# A table of computed degree of spin polarisation near the Fermi level, density of states near the Fermi level and maximum atomic spin moment for crystals that contain vanadium

The table lists 10 crystals that contain vanadium with their degree of spin polarisation near the Fermi level, density of states near the Fermi level and maximum atomic spin moment. We calculated these values with LDA, using the unnamed plane-wave code.

| crystal | structure | degree of spin polarisation (%) | DOS within 0.2 eV of the Fermi level (states/eV per atom) | max. spin moment of an atom (μB) |
|---|---|---|---|---|
| HfVO4 | P-4m2 | 97.0 | 0.31 | 0.82 |
| TaVO4 | Cmmm | 85.4 | 0.58 | 1.26 |
| TiVO4 | Cmmm | 81.2 | 0.48 | 0.67 |
| BaVS3 | P6_3/mmc | 74.6 | 0.73 | 0.41 |
| ErV2CoH6 | Amm2 | 63.0 | 1.41 | 2.48 |
| TiVO3 | R3c | 57.8 | 0.54 | 0.85 |
| La2TiVO6 | Fm-3m | 19.5 | 0.45 | 0.67 |
| V3Fe3Co2 | P-4m2 | 11.3 | 1.13 | 2.02 |
| SrVO3 | cubic perovskite | 9.8 | 0.30 | 0.22 |
| YV2CoH6 | Amm2 | 6.5 | 0.50 | 0.37 |

In most cases, the crystals with a larger maximum atomic spin moment also have a higher density of states near the Fermi level. Compare HfVO4 with BaVS3. The maximum atomic spin moment is larger for HfVO4 (0.82 μB against 0.41 μB). The density of states near the Fermi level is lower for HfVO4 (0.31 states/eV per atom against 0.73 states/eV per atom).